# Mean nearest-neighbour distance and bulk modulus for crystals with the cubic Laves structure

Below are 9 crystals with the cubic Laves structure with their mean nearest-neighbour distance and bulk modulus. All values come from r2SCAN calculations run in the unnamed plane-wave code.

```
crystal	mean nearest-neighbour distance (Å)	bulk modulus (GPa)
CsBi2	3.659	29.61
RbBi2	3.605	31.01
KBi2	3.567	32.05
LaAl2	3.041	70.52
ThPt2	2.917	185.31
ThIr2	2.870	216.62
TaNb2	2.852	189.76
NbZn2	2.643	156.22
HfNi2	2.567	194.32
```

Of all entries, CsBi2 reaches the largest mean nearest-neighbour distance with 3.659 Å, while HfNi2 stays at 2.567 Å, the smallest value listed. Sorting by bulk modulus roughly reverses the order by mean nearest-neighbour distance: a higher bulk modulus mostly goes with a smaller mean nearest-neighbour distance. ThIr2 and NbZn2 break the pattern. ThIr2 has the higher bulk modulus, 216.62 GPa to 156.22 GPa, but its mean nearest-neighbour distance is larger, 2.870 Å to 2.643 Å. Replacing the element by the next one down its group raises the mean nearest-neighbour distance every time: KBi2 3.567 Å, RbBi2 3.605 Å, CsBi2 3.659 Å.